## Crystals that contain nickel and their calculated maximum atomic spin moment, degree of spin polarisation near the Fermi level and density of states near the Fermi level

For 16 crystals that contain nickel, we calculated the maximum atomic spin moment, degree of spin polarisation near the Fermi level and density of states near the Fermi level with LDA, using FLEUR, and collect the results in the following table. Before these calculations, the structures were relaxed with a different method, PBEsol. Unlike the other columns, the mean atomic mass does not come from the calculations but simply from the formula.

```
crystal            structure  mean atomic mass (u)  max. spin moment of an atom (μB)  degree of spin polarisation (%)  DOS within 0.2 eV of the Fermi level (states/eV per atom)
NiPt                  P4/mmm                 126.9                              0.40                             20.2                                                      1.862
Ni2PdPt2                Imm2                 122.8                              0.68                             38.0                                                      1.825
Mn2NiAuSb2               R3m                 101.5                              3.78                              2.1                                                      0.380
Fe2NiPt                 Pmmm                  91.4                              2.57                             22.5                                                      0.756
NiPd                   P-3m1                  82.6                              0.78                             71.6                                                      2.007
Co3Ni2Pd3               Pmm2                  76.7                              1.83                             73.9                                                      1.239
MnFeNi3Pd3              Amm2                  75.8                              3.41                             34.9                                                      0.743
FeNi6Pt                Fm-3m                  75.4                              2.89                             64.6                                                      1.188
MnFeNi5Pt             P4/mmm                  74.9                              3.14                             25.0                                                      0.807
Ni3Ag                   Cmmm                  71.0                              0.52                             69.8                                                      1.526
MnNi6Pd               P4/mmm                  64.2                              2.66                             18.1                                                      1.643
NiHgF3      cubic perovskite                  63.3                              1.58                             15.5                                                      0.726
CoNiCu                  C2/m                  60.4                              1.56                             63.3                                                      0.974
MnFeNi6                Fm-3m                  57.9                              2.87                             16.8                                                      0.931
MnCoNi2                 P2/m                  57.8                              1.91                              5.8                                                      1.619
FeNi                 WC type                  57.3                              2.14                             22.8                                                      1.172
```

Looking down the table, one sees that the maximum atomic spin moment mostly runs opposite to the density of states near the Fermi level: crystals with a higher density of states near the Fermi level usually have a smaller maximum atomic spin moment. FeNi6Pt is an exception to this trend: its density of states near the Fermi level is higher than that of NiHgF3 (1.188 states/eV per atom against 0.726 states/eV per atom), yet its maximum atomic spin moment is larger (2.89 μB against 1.58 μB).

The mean maximum atomic spin moment is 2.96 μB for the 6 crystals that contain manganese and 1.50 μB for all other entries. The largest maximum atomic spin moment in the table belongs to Mn2NiAuSb2, with 3.78 μB, and the smallest maximum atomic spin moment to NiPt, with 0.40 μB.